## Band gap and formation energy of crystals of space group Pmc2_1 that contain phosphorus

I ran PBEsol calculations in Quantum ESPRESSO 7.5 for 11 crystals of space group Pmc2_1 that contain phosphorus. The table gives the resulting band gap and formation energy for each of them.

```
crystal  band gap (eV)  formation energy (eV/atom)
AlInP2           1.405                     -0.3851
In2PN            0.000                     -0.0295
Fe2SiP           0.000                     -0.6154
AlBPN            0.659                     -0.6317
GaAlP2           1.321                     -0.4838
GaBPN            0.279                     -0.3740
InBPN            0.000                     -0.1585
GaInSbP          0.271                     -0.1689
GaInAsP          0.487                     -0.2640
Ru2SiP           0.000                     -0.6699
Al2AsP           1.550                     -0.5003
```

Of all entries, In2PN has the highest formation energy, at -0.0295 eV/atom, and Ru2SiP the lowest, at -0.6699 eV/atom. Sorting the table by band gap does not bring the formation energy values into any recognizable order. I split the table into the 5 crystals that contain indium and the remaining ones. Their mean formation energies are -0.2012 eV/atom and -0.5458 eV/atom. Moving one element down its group gives AlBPN -0.6317 eV/atom, GaBPN -0.3740 eV/atom, InBPN -0.1585 eV/atom. The formation energy increases throughout.